Table of band gap, volume per atom and density for crystals that contain arsenic

SIESTA 5.4.2 was used with PBEsol+D3(BJ) to calculate band gap, volume per atom and density. The calculations cover 10 crystals that contain arsenic. The table below gives the results.

```
crystal        structure  band gap (eV)  volume per atom (Å³)  density (g/cm³)
SbAs3                 Pm            0.0                 22.55              6.4
InAs                Pa-3            0.0                 25.15              6.3
GaIn4SbAs4          Imm2            0.0                 27.90              5.7
In4SbAs2P           Amm2            0.0                 28.66              5.5
Ga4Sb2AsP             Pm            0.3                 24.49              5.3
BAs          zinc blende            1.3                 13.60              5.2
LiZnAs      half-Heusler            0.9                 16.30              5.0
AlGa2SbAs2         I-4m2            0.4                 24.42              5.0
GaAlAs2            P-4m2            1.2                 22.61              4.5
Al2AsP               R3m            1.2                 21.45              3.1
```

The density is almost equal for Ga4Sb2AsP (5.3 g/cm³) and BAs (5.2 g/cm³). The band gap, however, is 0.3 eV for the first and 1.3 eV for the second. Sorting by density gives a rough picture of the band gap. Crystals with a higher density mostly have a smaller band gap.

Compare BAs with LiZnAs. The density is 5.2 g/cm³ for BAs and 5.0 g/cm³ for LiZnAs, so it is higher for BAs. The band gap is 1.3 eV for BAs and 0.9 eV for LiZnAs, which is larger for BAs. Of the crystals in the table, 5 contain antimony. Their mean band gap is 0.1 eV. For the rest the mean is 0.9 eV.